The following table gives calculated values for the shear modulus and elastic constant C12 of 6 crystals of space group P4/nmm that contain copper. The calculations were carried out in Quantum ESPRESSO 7.5 with PBEsol.

| crystal | shear modulus (GPa) | C12 (GPa) |
|---|---|---|
| BaCuSF | 32.0 | 37 |
| TiCu | 69.6 | 122 |
| CoCu | 81.1 | 86 |
| CuW | 73.4 | 230 |
| ScCuAs2 | 56.2 | 71 |
| YCuAs2 | 58.4 | 62 |

The shear modulus ranges from 32.0 GPa for BaCuSF to 81.1 GPa for CoCu. In most cases, a crystal whose elastic constant C12 is higher also has a shear modulus that is higher. The tendency does not hold for every pair. Compare TiCu and CoCu: TiCu has the higher elastic constant C12 (122 GPa against 86 GPa), while its shear modulus is lower (69.6 GPa against 81.1 GPa).